### Calculated effective electron mass and minimum direct gap of crystals that contain lead

The effective electron mass and minimum direct gap given here for 7 crystals that contain lead are calculated values (PBEsol, GPAW with local orbitals). Synthesizability is not addressed by calculations of this type, and some of these crystals are hypothetical.

```
crystal           electron mass (mₑ)  minimum direct gap (eV)
HfSnPb2O6 (I4mm)                0.32                     2.62
CdPbTeSe (P3m1)                 0.33                     1.10
HgPbSeS (P3m1)                  0.22                     0.77
ZnPbTeSe (P3m1)                 0.35                     1.00
Si2GePbO8 (C2/m)                0.24                     1.09
Pb4Te2SeS (Cm)                  0.40                     0.96
MgPbTeSe (P3m1)                 0.39                     1.42
```

No clear relation between the minimum direct gap and the effective electron mass is apparent in this table. For CdPbTeSe and Si2GePbO8, the minimum direct gap differs only slightly (1.10 eV against 1.09 eV), whereas the effective electron mass differs considerably (0.33 mₑ against 0.24 mₑ). Among the listed crystals, the minimum direct gap is largest for HfSnPb2O6 (2.62 eV) and smallest for HgPbSeS (0.77 eV).